Listed below are 9 films that contain magnesium, each with its mean nearest-neighbour distance and surface energy as calculated with MACE-MPA-0 in MACE 0.3.16.

| crystal | crystal structure | film | mean nearest-neighbour distance (Å) | surface energy (J/m²) |
|---|---|---|---|---|
| MgCdSeS(11-20) | P3m1 | 4.2 Å | 2.442 | 0.30 |
| MgZnSeS(11-20) | P3m1 | 8.1 Å | 2.385 | 0.31 |
| Mg2SeS(11-20) | R-3m | 9.4 Å | 2.567 | 0.68 |
| MgCu2O3(100) | Pmmn | 4.0 Å | 1.895 | 0.83 |
| MgZn3O4(010) | Cm | 4.9 Å | 1.927 | 1.07 |
| Mg2ZnSi3N6(010) | Cm | 9.2 Å | 1.777 | 1.12 |
| MgAlAu2(10-10) | P6_3/mmc | 11.5 Å | 2.665 | 1.14 |
| MgZnO2(100) | Ama2 | 14.8 Å | 1.948 | 1.30 |
| Mg3Ru2(001) | P4_132 | 3.5 Å | 2.635 | 1.37 |

With 2.665 Å, MgAlAu2(10-10) has the largest mean nearest-neighbour distance in the table, and Mg2ZnSi3N6(010) has the smallest, at 1.777 Å. No clear connection between the mean nearest-neighbour distance and the surface energy appears in these data.